Each row of the table is one of 9 single layers. The columns hold ionisation energy and electron affinity. These were obtained from calculations with HSE06 in VASP 6.6.1. Structure relaxation was done in a separate step with r2SCAN+rVV10.

| crystal | ionisation energy (eV) | electron affinity (eV) |
|---|---|---|
| CoCl2 | 8.15 | 4.015 |
| CoSbS3 | 5.32 | 5.179 |
| Ge4TeSe3 | 4.74 | 3.143 |
| NiH2O2 | 4.18 | 1.202 |
| Sc2Ge2Se5 | 6.09 | 4.749 |
| WTe2 | 5.01 | 3.549 |
| Tl2O | 5.18 | 3.798 |
| CrCl3 | 8.50 | 4.464 |
| SnSe | 4.73 | 3.126 |

Crystals with a higher ionisation energy mostly have a larger electron affinity as well. CoCl2 and CoSbS3 are an example of an exception. Although the ionisation energy of CoCl2 is higher, at 8.15 eV against 5.32 eV, its electron affinity is smaller, at 4.015 eV against 5.179 eV.